For 13 crystals that contain arsenic, the longitudinal speed of sound, minimum optical phonon frequency, estimated Vickers hardness and Poisson's ratio were calculated with GFN1-xTB, using tblite. The values are given in the table below.

\begin{tabular}{lrrrrr}
\hline
crystal & structure & longitudinal speed of sound (km/s) & min. optical phonon at Γ (cm⁻¹) & estimated Vickers hardness (GPa) & Poisson's ratio \\
\hline
B5SbAs2P2 & R3m & 7.97 & 73.0 & 17.80 & 0.19 \\
B3AsPN & Cm & 9.41 & 126.8 & 17.43 & 0.26 \\
Al4AsP3 & P-43m & 6.63 & 97.3 & 5.40 & 0.28 \\
Al4AsP3 & R3m & 6.60 & 55.5 & 5.35 & 0.28 \\
Al5GaAs2P4 & Cm & 6.13 & 59.3 & 5.31 & 0.28 \\
Al2AsP & Pm & 6.05 & 51.8 & 5.02 & 0.29 \\
Al8As5P3 & Pm & 5.79 & 41.9 & 4.75 & 0.30 \\
AlGa4As4P & R3m & 4.69 & 36.7 & 4.67 & 0.28 \\
Al2GaAs3 & P3m1 & 4.86 & 43.2 & 4.31 & 0.30 \\
AlGa4As4N & R3m & 4.57 & 33.0 & 4.21 & 0.31 \\
Al2Ga5SbAs6 & R3m & 4.25 & 17.3 & 3.13 & 0.34 \\
In6SbAs3P2 & Cm & 3.80 & -28.1 & 2.38 & 0.37 \\
In7As6P & R3 & 3.65 & 33.7 & 2.05 & 0.39 \\
\hline
\end{tabular}

B5SbAs2P2 is found to have the highest estimated Vickers hardness in the table (17.80 GPa), while In7As6P has the lowest (2.05 GPa). Crystals with a higher estimated Vickers hardness mostly have a higher longitudinal speed of sound as well. This does not hold for B5SbAs2P2 and B3AsPN. The estimated Vickers hardness of B5SbAs2P2 is higher (17.80 GPa against 17.43 GPa), but its longitudinal speed of sound is lower (7.97 km/s against 9.41 km/s). Taken together, the 9 crystals that contain aluminium give a mean estimated Vickers hardness of 4.68 GPa, the remaining ones a mean of 9.91 GPa.

Imaginary phonon frequencies are reported in the table as negative values and are taken to mean that the structure, as given, is not stable.